### Defect formation energy, gap between filled and empty levels, outward shift of the neighbours and maximum shift of a host atom, computed for sulfur vacancies in crystals that contain sulfur

So what's in the table: 10 sulfur vacancies in crystals that contain sulfur, with defect formation energy, gap between filled and empty levels, outward shift of the neighbours and maximum shift of a host atom for each, worked out using r2SCAN+rVV10 in VASP.

```json
[
  {"crystal": "WSeS", "crystal structure": "P-6m2", "defect": "S vacancy, cell of 23 atoms", "defect formation energy (eV)": 3.79, "gap between filled and empty levels (eV)": 0.33, "mean outward shift of neighbours (Å)": -0.04, "max. shift of a host atom (Å)": 0.040},
  {"crystal": "TaReMo2S8", "crystal structure": "Pmm2", "defect": "S vacancy (site 2 of 4), cell of 23 atoms", "defect formation energy (eV)": 3.37, "gap between filled and empty levels (eV)": 0.51, "mean outward shift of neighbours (Å)": -0.03, "max. shift of a host atom (Å)": 0.044},
  {"crystal": "W2Te2SeS", "crystal structure": "P3m1", "defect": "S vacancy, cell of 23 atoms", "defect formation energy (eV)": 4.19, "gap between filled and empty levels (eV)": 0.11, "mean outward shift of neighbours (Å)": -0.02, "max. shift of a host atom (Å)": 0.058},
  {"crystal": "MoSeS", "crystal structure": "P-6m2", "defect": "S vacancy, cell of 23 atoms", "defect formation energy (eV)": 3.56, "gap between filled and empty levels (eV)": 0.11, "mean outward shift of neighbours (Å)": -0.02, "max. shift of a host atom (Å)": 0.060},
  {"crystal": "Mo2TeSe2S", "crystal structure": "P3m1", "defect": "S vacancy, cell of 23 atoms", "defect formation energy (eV)": 3.76, "gap between filled and empty levels (eV)": 0.03, "mean outward shift of neighbours (Å)": 0.00, "max. shift of a host atom (Å)": 0.075},
  {"crystal": "Mo4Te3Se3S2", "crystal structure": "P3m1", "defect": "S vacancy (site 2 of 2), cell of 35 atoms", "defect formation energy (eV)": 3.66, "gap between filled and empty levels (eV)": 0.00, "mean outward shift of neighbours (Å)": 0.08, "max. shift of a host atom (Å)": 0.189},
  {"crystal": "ZrSnS4", "crystal structure": "P2/m", "defect": "S vacancy (next to 2 Sn and 1 Zr), cell of 23 atoms", "defect formation energy (eV)": 1.72, "gap between filled and empty levels (eV)": 0.68, "mean outward shift of neighbours (Å)": 0.15, "max. shift of a host atom (Å)": 0.439},
  {"crystal": "PdSeS", "crystal structure": "Pca2_1", "defect": "S vacancy, cell of 23 atoms", "defect formation energy (eV)": 2.07, "gap between filled and empty levels (eV)": 0.00, "mean outward shift of neighbours (Å)": -0.15, "max. shift of a host atom (Å)": 0.480},
  {"crystal": "MnC2S2N2", "crystal structure": "P-1", "defect": "S vacancy, cell of 27 atoms", "defect formation energy (eV)": 1.56, "gap between filled and empty levels (eV)": 2.12, "mean outward shift of neighbours (Å)": -0.24, "max. shift of a host atom (Å)": 0.606},
  {"crystal": "PtSnSe2S2", "crystal structure": "Pm", "defect": "S vacancy (next to 1 Pt and 2 Sn), cell of 23 atoms", "defect formation energy (eV)": 2.09, "gap between filled and empty levels (eV)": 0.73, "mean outward shift of neighbours (Å)": 0.10, "max. shift of a host atom (Å)": 0.669}
]
```

- Maximum shift of a host atom and defect formation energy mostly pull in opposite directions in this table.
- It doesn't hold for the S vacancy in Mo2TeSe2S compared with the S vacancy in TaReMo2S8. Its maximum shift of a host atom is larger (0.075 Å against 0.044 Å), yet its defect formation energy, at 3.76 eV, is higher than that of the S vacancy in TaReMo2S8, at 3.37 eV.
- The S vacancy in PtSnSe2S2 and the S vacancy in ZrSnS4 don't follow it either: the S vacancy in PtSnSe2S2 has the larger maximum shift of a host atom, 0.669 Å to 0.439 Å for the S vacancy in ZrSnS4, but a defect formation energy of 2.09 eV, which is higher than the 1.72 eV of the S vacancy in ZrSnS4.
- Of all the crystals listed, the S vacancy in PtSnSe2S2 comes out with the largest maximum shift of a host atom, 0.669 Å, while the S vacancy in WSeS has the smallest, 0.040 Å.